Results: formation energy and density of states near the Fermi level of crystals of space group Cmmm

This page collects the formation energy and density of states near the Fermi level of 7 crystals of space group Cmmm, as calculated with PBEsol in VASP. The mean atomic mass depends only on the formula, so it is not an outcome of the calculations.

<table>
<tr><th>crystal</th><th>formation energy (eV/atom)</th><th>DOS within 0.2 eV of the Fermi level (states/eV per atom)</th><th>mean atomic mass (u)</th></tr>
<tr><td>Cr3Ge</td><td>0.1708</td><td>0.9</td><td>57</td></tr>
<tr><td>Mn3Zn4Au</td><td>0.0191</td><td>0.6</td><td>78</td></tr>
<tr><td>La3Pb7</td><td>-0.5440</td><td>0.6</td><td>187</td></tr>
<tr><td>ZrHfNi4Si4</td><td>-0.8687</td><td>0.5</td><td>62</td></tr>
<tr><td>LaBi2</td><td>-0.7721</td><td>0.5</td><td>186</td></tr>
<tr><td>La3Sn7</td><td>-0.7143</td><td>0.5</td><td>125</td></tr>
<tr><td>La3Ge7</td><td>-0.5932</td><td>0.5</td><td>93</td></tr>
</table>

The formation energy ranges from -0.8687 eV/atom for ZrHfNi4Si4 up to 0.1708 eV/atom for Cr3Ge. There is a general tendency here: where the formation energy is higher, the density of states near the Fermi level is usually higher as well. Averaged over the 4 entries that contain lanthanum, the formation energy comes to -0.6559 eV/atom, against -0.2263 eV/atom for the remaining crystals. Replacing one element by the one below it in its group gives the series La3Ge7 -0.5932 eV/atom, La3Sn7 -0.7143 eV/atom, La3Pb7 -0.5440 eV/atom, and the formation energy follows no consistent direction.